Values of density, volume per atom and elastic constant C11 for 15 crystals that contain hafnium. They were calculated in UPET 0.3.1 with PET-OMAD-S.

```
crystal     structure  density (g/cm³)  volume per atom (Å³)  C11 (GPa)
Hf4C3N          Pm-3m           13.201                12.013     540.43
HfNbB4         P6/mmm            9.275                 9.389     538.04
Hf3NbB8        P6/mmm           10.355                 9.553     537.97
HfTaWN3          P3m1           15.353                10.551     466.84
HfTiNbN3         P3m1            9.599                10.417     444.82
Zr2Hf2TiN5       I4mm            9.754                11.190     430.62
HfW5CN5          P3m1           15.534                10.509     381.97
HfAlIrRu        F-43m           13.762                15.046     372.65
HfTaN            P31m           14.810                13.957     363.93
Hf2Si2PBr        P4mm            8.438                17.187     208.33
Hf2Be2AlSb      P-6m2            8.991                16.122     196.73
HfTi3Ge2         I4mm            7.814                16.553     156.44
Hf2Hg          I4/mmm           14.694                21.003     151.47
HfPdGe         P4/nmm           11.214                17.648     134.72
HfAlTlBi2       P-4m2            8.881                30.955      51.68
```

There is a tendency here. Crystals with a higher elastic constant C11 usually have a smaller volume per atom. Hf4C3N goes against this: its elastic constant C11 is higher than that of HfTiNbN3 (540.43 GPa against 444.82 GPa), yet its volume per atom is larger (12.013 Å³ against 10.417 Å³). Mean elastic constant C11: 506.94 GPa for the 3 crystals that contain niobium, 287.98 GPa for the rest.